The table lists the formation energy and net spin moment per atom of 13 crystals of space group I4/mmm, calculated with PBE in VASP.

```
crystal,formation energy (eV/atom),net moment per atom (μB)
Nd2FeO4,-2.618,1.364
EuRh2As2,-0.824,1.423
Sc4Co4Ge7,-0.624,0.000
Ta4Ni4Si7,-0.561,0.000
La2Ga10Ni,-0.485,0.000
KMn2As2,-0.339,0.758
Lu12Ga2FeNi2,-0.302,0.000
Ti6Ga16Fe7,-0.264,0.053
La2Zn10Ni,-0.256,0.000
KCr2As2,-0.248,1.043
Ti2Mn2Fe4Ge7,-0.235,0.787
ScFe5Sn2C2,-0.003,0.901
CaZn8Cr4,0.115,0.000
```

The 3 crystals that contain arsenic have a mean net spin moment per atom of 1.075 μB, the others one of 0.310 μB. Sorting by net spin moment per atom gives no clear order in formation energy.